Films with (11-20) faces: electron affinity, ionisation energy, mean nearest-neighbour distance and band gap

We ran PBEsol calculations in VASP on 8 films with (11-20) faces, and what you see in the table are the resulting electron affinity, ionisation energy, mean nearest-neighbour distance and band gap.

```json
[
  {"crystal": "MgZn2S3(11-20)", "crystal structure": "R3m", "film": "7.7 Å", "electron affinity (eV)": 3.4, "ionisation energy (eV)": 6.2, "mean nearest-neighbour distance (Å)": 2.291, "band gap (eV)": 2.83},
  {"crystal": "MgZnSeS(11-20)", "crystal structure": "P3m1", "film": "6.0 Å", "electron affinity (eV)": 3.4, "ionisation energy (eV)": 6.1, "mean nearest-neighbour distance (Å)": 2.353, "band gap (eV)": 2.71},
  {"crystal": "MgO(11-20)", "crystal structure": "wurtzite", "film": "8.3 Å", "electron affinity (eV)": 2.6, "ionisation energy (eV)": 5.6, "mean nearest-neighbour distance (Å)": 1.934, "band gap (eV)": 3.07},
  {"crystal": "Ga5As3P2(11-20)", "crystal structure": "R3m", "film": "3.9 Å", "electron affinity (eV)": 3.8, "ionisation energy (eV)": 5.4, "mean nearest-neighbour distance (Å)": 2.344, "band gap (eV)": 1.61},
  {"crystal": "GaIn4As2P3(11-20)", "crystal structure": "R3m", "film": "6.2 Å", "electron affinity (eV)": 4.7, "ionisation energy (eV)": 5.1, "mean nearest-neighbour distance (Å)": 2.508, "band gap (eV)": 0.45},
  {"crystal": "NaInSe2(11-20)", "crystal structure": "R-3m", "film": "9.9 Å", "electron affinity (eV)": 4.0, "ionisation energy (eV)": 4.9, "mean nearest-neighbour distance (Å)": 2.703, "band gap (eV)": 0.99},
  {"crystal": "Gd2SeO2(11-20)", "crystal structure": "P-3m1", "film": "5.8 Å", "electron affinity (eV)": 2.8, "ionisation energy (eV)": 4.1, "mean nearest-neighbour distance (Å)": 2.352, "band gap (eV)": 1.34},
  {"crystal": "ScAlN2(11-20)", "crystal structure": "R-3m", "film": "6.1 Å", "electron affinity (eV)": 2.7, "ionisation energy (eV)": 3.9, "mean nearest-neighbour distance (Å)": 1.937, "band gap (eV)": 1.19}
]
```

Now compare electron affinity with mean nearest-neighbour distance: crystals with a larger electron affinity mostly have a larger mean nearest-neighbour distance too. If you compare MgZn2S3(11-20) with Gd2SeO2(11-20), it goes against the trend. MgZn2S3(11-20) has the larger electron affinity (3.4 eV against 2.8 eV), and still its mean nearest-neighbour distance (2.291 Å) is smaller than that of Gd2SeO2(11-20) (2.352 Å). For mean nearest-neighbour distance, the two ends are NaInSe2(11-20) at 2.703 Å and MgO(11-20) at 1.934 Å.